We consider 12 crystals of two elements. Their minimum direct gaps were computed in CP2K at the LDA level and are listed below. The crystal structures had been relaxed beforehand with r2SCAN. The mean atomic mass in the table was not computed. It is fixed by the chemical formula.

| crystal | structure | minimum direct gap (eV) | mean atomic mass (u) |
|---|---|---|---|
| Si9C | I-4 | 1.10 | 26.5 |
| FeAs2 | Pnnm | 0.44 | 68.6 |
| Ge3N4 | P31c | 2.44 | 39.1 |
| MgO | wurtzite | 3.20 | 20.2 |
| CrSi2 | P6_422 | 0.50 | 36.1 |
| SiC | P3m1 | 3.13 | 20.0 |
| TiO2 | Pnma | 3.13 | 26.6 |
| AlN | zinc blende | 4.37 | 20.5 |
| SiSn | wurtzite | 0.20 | 73.4 |
| CrSi2 | P6_222 | 0.50 | 36.1 |
| B6O | R-3m | 1.95 | 11.6 |
| Si3Ge5 | Pmm2 | 0.60 | 55.9 |

The minimum direct gap reaches its maximum for AlN and its minimum for SiSn. The two values are 4.37 eV and 0.20 eV. An inverse trend is visible. Crystals with a larger minimum direct gap mostly show a lower mean atomic mass.

Not every pair follows this. AlN has a minimum direct gap of 4.37 eV, and B6O one of 1.95 eV. The mean atomic mass of AlN is higher, however, at 20.5 u compared with 11.6 u. Consider the 6 crystals that contain silicon. Their mean minimum direct gap is 1.00 eV. The remaining crystals average 2.59 eV.